The distance to the site's neighbours and gap between filled and empty levels given here for 7 zirconium-doped crystals were obtained by calculation, with r2SCAN+rVV10 as the method and the unnamed code as the code.

| crystal | crystal structure | defect | mean distance to neighbours (Å) | gap between filled and empty levels (eV) |
|---|---|---|---|---|
| SnS2 | CdI2 type | Zr-doped, cell of 27 atoms | 2.59 | 1.4 |
| ZnS | wurtzite | Zr-doped, cell of 36 atoms | 2.53 | 0.1 |
| WS2 | P6_3/mmc | Zr-doped, cell of 24 atoms | 2.50 | 0.0 |
| CaF2 | fluorite | Zr-doped, cell of 24 atoms | 2.35 | 0.9 |
| PbTiO3 | P4mm | Zr-doped, cell of 40 atoms | 2.27 | 0.0 |
| Ta3N5 | Cmcm | Zr-doped, cell of 48 atoms | 2.17 | 0.0 |
| TiSiC2 | R3m | Zr-doped, −1% biaxial strain in the (0001) plane, cell of 64 atoms | 2.13 | 1.5 |

Sorting the table by gap between filled and empty levels does not bring the distance to the site's neighbours into any recognisable order. If the crystals that contain sulfur are taken separately, their 3 values of distance to the site's neighbours average 2.54 Å, whereas the others average 2.23 Å. Among all entries, Zr-doped SnS2 shows the largest distance to the site's neighbours and Zr-doped TiSiC2 the smallest distance to the site's neighbours, with values of 2.59 Å and 2.13 Å respectively.